### Crystals that contain tin: calculated density, mean nearest-neighbour distance and formation energy

The table lists the density, mean nearest-neighbour distance and formation energy of 17 crystals that contain tin, calculated with SevenNet-l3i5 in SevenNet 0.13.0. Unlike the other columns, the mean atomic mass is fixed by the formula and was not calculated.

```
crystal     structure  density (g/cm³)  mean atomic mass (u)  mean nearest-neighbour distance (Å)  formation energy (eV/atom)
SnSiO4         P6_3mc              2.6                 35.13                               1.6699                     -1.9796
Sr2Li2AlSn     P6_3mc              3.3                 55.80                               3.1151                     -0.3053
Mg2SnPF3       P4/mmm              3.4                 36.47                               2.4198                     -1.8823
Si3Sn          Pmn2_1              3.5                 50.74                               2.4378                      0.1476
Ba2ZrSnSe6     P4/mmm              5.2                 95.84                               2.8459                     -1.2186
Ge3Sn             R3m              5.3                 84.15                               2.5417                      0.0170
SrCaSn2O6       Fm-3m              5.6                 46.11                               2.2137                     -2.1163
Sr2ZrSnO6        I4/m              5.7                 48.12                               2.1973                     -2.7397
Li4Zn2SnPb       R-3m              5.8                 60.55                               2.7920                     -0.2423
GeSnTe2          R-3m              6.2                111.63                               3.0728                     -0.1778
SnO2         P4_2/mnm              6.6                 50.24                               2.0920                     -1.6418
SnPb3S4         Pm-3m              6.8                108.57                               2.9834                     -0.5073
HgSnPb4S6       P-3m1              7.2                111.70                               2.9282                     -0.4239
Ba3HfSn2O9      P-3m1              7.3                 64.79                               2.2649                     -2.5993
AuSn8Sb          C222              7.5                126.84                               2.9350                      0.0029
CeAgSn         P6_3mc              7.9                122.23                               2.9688                     -0.4943
Zr3Hf3AlSn        R-3              9.3                119.35                               2.8301                     -0.2816
```

Sr2Li2AlSn has the largest mean nearest-neighbour distance in the table, at 3.1151 Å, while SnSiO4 has the smallest, at 1.6699 Å. Crystals with a larger mean nearest-neighbour distance generally have a higher mean atomic mass as well, though not without exception.

Sr2Li2AlSn and Zr3Hf3AlSn run against this trend. The mean nearest-neighbour distance of Sr2Li2AlSn is larger (3.1151 Å versus 2.8301 Å), while its mean atomic mass is lower (55.80 u versus 119.35 u). Sr2Li2AlSn and GeSnTe2 are well matched in mean nearest-neighbour distance (3.1151 Å, 3.0728 Å) yet far apart in mean atomic mass (55.80 u, 111.63 u).

These calculations say nothing about whether every crystal listed can be made, and some of them exist only on paper.